### Volume per atom, net spin moment per atom and density in crystals of two elements

Below are volume per atom, net spin moment per atom and density for 10 crystals of two elements. The values come from PBEsol calculations run in the unnamed code. Unlike the other columns, the mean atomic mass needs no calculation. The formula fixes it.

```
crystal	structure	volume per atom (Å³)	mean atomic mass (u)	net moment per atom (μB)	density (g/cm³)
V5O9	P-1	9.80	28	0.50	4.825
Fe3S4	F-43m	14.08	42	0.43	4.985
CrB2	P6/mmm	7.39	25	0.22	5.512
MnP	Pnma	11.44	43	0.61	6.234
Co2N3	P-3m1	8.06	32	0.16	6.588
Al3Fe5	Cmmm	11.13	45	0.41	6.717
CrFe2	P-3m1	10.85	55	1.21	8.347
La2Co3	Cmce	18.09	91	0.34	8.348
FeNi	C2/c	10.81	57	1.58	8.799
VPd3	I4/mmm	14.02	93	0.08	10.964
```

Crystals with a higher density mostly have a higher mean atomic mass as well. Against the trend, CrB2 has a higher density than V5O9, 5.512 g/cm³ against 4.825 g/cm³, and a mean atomic mass that is lower, 25 u against 28 u. Despite heavier atoms, V5O9 is the less dense one. Its volume per atom is 9.80 Å³, compared with 7.39 Å³ in CrB2, and since density is mean atomic mass divided by volume per atom, that settles it. Of all entries, VPd3 shows the highest density (10.964 g/cm³) and V5O9 the lowest (4.825 g/cm³). Similar density does not mean similar mean atomic mass. For CrFe2 and La2Co3, the density is 8.347 g/cm³ and 8.348 g/cm³, the mean atomic mass 55 u and 91 u.